These are my SevenNet-l3i5 results from SevenNet for 10 point defects in crystals that contain palladium, listing the defect formation energy and outward shift of the neighbours of each.

```
crystal    crystal structure                                                      defect  defect formation energy (eV)  mean outward shift of neighbours (Å)
AgPd2Sn2                P3m1  Pd vacancy (next to 3 Ag, 3 Pd and 5 Sn), cell of 29 atoms                           0.8                                  -0.1
PdTe2              CdI2 type                         Te-on-Pd antisite, cell of 27 atoms                           2.0                                   0.3
LaPd2Ge2              I4/mmm                                Pd vacancy, cell of 24 atoms                           1.3                                  -0.2
NiPd                 WC type                                Pd vacancy, cell of 35 atoms                           1.5                                  -0.1
PdPt                  P4/mmm                         Pt-on-Pd antisite, cell of 32 atoms                          -0.1                                   0.0
Li3Al2Pd3               Pmm2                  Al vacancy (site 1 of 2), cell of 31 atoms                           1.6                                   0.0
PdSi                    Pnma                                Pd vacancy, cell of 31 atoms                           2.0                                  -0.1
ScPd6Sb               P4/mmm                                Sc vacancy, cell of 31 atoms                           4.0                                   0.0
FePd                    R-3m                                Fe vacancy, cell of 31 atoms                           0.9                                   0.0
PdN2O6                     –            O vacancy (site 1 of 3), sheet, cell of 35 atoms                           0.7                                   0.0
```

The Sc vacancy in ScPd6Sb has the highest defect formation energy in the table at 4.0 eV, and the Pt-on-Pd antisite in PdPt has the lowest defect formation energy at -0.1 eV. As far as I can tell, the outward shift of the neighbours doesn't follow the defect formation energy here, in either direction.